For 7 crystals that contain boron, the table gives the effective hole mass, formation energy and effective electron mass as calculated with PBEsol in SIESTA 5.4.2. The mean atomic mass follows from the formula and is not a calculated result.

\begin{tabular}{lrrrrr}
\hline
crystal & structure & mean atomic mass (u) & hole mass (mₑ) & formation energy (eV/atom) & electron mass (mₑ) \\
\hline
Al2BAsP2 & P3m1 & 33.61 & 0.29 & -0.290 & 0.3 \\
AlBN2 & Pmc2\_1 & 16.45 & 0.90 & -1.401 & 0.7 \\
AlBPN & Pmc2\_1 & 20.69 & 0.37 & -0.741 & 0.5 \\
NaBO2 & P2\_1/c & 16.45 & 3.02 & -2.307 & 0.6 \\
In2BN3 & Cmc2\_1 & 47.08 & 0.78 & -0.427 & 0.2 \\
InB2N3 & Cmc2\_1 & 29.74 & 0.78 & -0.856 & 0.8 \\
InBN2 & P3m1 & 38.41 & 0.41 & -0.117 & 0.2 \\
\hline
\end{tabular}

A higher mean atomic mass mostly goes with a higher formation energy. One exception is In2BN3, whose mean atomic mass (47.08 u) is higher than that of Al2BAsP2 (33.61 u) while its formation energy (-0.427 eV/atom) is lower than that of Al2BAsP2 (-0.290 eV/atom). Of all entries, InBN2 has the highest formation energy and NaBO2 the lowest formation energy, with -0.117 eV/atom and -2.307 eV/atom. The 3 crystals that contain indium have a mean formation energy of -0.467 eV/atom, the others one of -1.185 eV/atom.